## The density, Poisson's ratio, transverse speed of sound and volume per atom of crystals that contain germanium, calculated

Calculated values of density, Poisson's ratio, transverse speed of sound and volume per atom follow for 11 crystals that contain germanium. Method: MACE-MPA-0. Program: MACE.

\begin{tabular}{lrrrr}
\hline
crystal & density (g/cm³) & Poisson's ratio & transverse speed of sound (km/s) & volume per atom (Å³) \\
\hline
NiMoGe (I4mm) & 9.52 & 0.42 & 1.80 & 13.217 \\
Si2Ge3Pb2C (Pmm2) & 6.39 & 0.41 & 1.16 & 22.758 \\
MgIn2GeO6 (P-6m2) & 5.70 & 0.35 & 2.90 & 12.317 \\
NiPdSiGe (Pmn2\_1) & 7.77 & 0.33 & 2.63 & 14.202 \\
Si2GeSnPbC3 (Pm) & 6.29 & 0.32 & 2.57 & 16.193 \\
Ga2In2GeO8 (C2/m) & 5.62 & 0.32 & 3.15 & 12.960 \\
Ge4Se3S (Pm-3m) & 5.24 & 0.27 & 2.53 & 22.144 \\
Ti3GeO8 (C2/m) & 4.56 & 0.27 & 4.83 & 10.440 \\
SiGe2SnO8 (Cmmm) & 5.84 & 0.25 & 4.70 & 9.944 \\
GeC (wurtzite) & 5.66 & 0.24 & 4.39 & 12.420 \\
HfSi4Ge3O16 (P1) & 3.05 & 0.20 & 2.55 & 17.340 \\
\hline
\end{tabular}

Crystals with a larger volume per atom mostly have a lower transverse speed of sound. Si2GeSnPbC3 goes against this. Its volume per atom is larger than that of NiMoGe (16.193 Å³ against 13.217 Å³), yet its transverse speed of sound is higher (2.57 km/s against 1.80 km/s). The 5 crystals that contain oxygen have a mean transverse speed of sound of 3.63 km/s. The others average 2.51 km/s.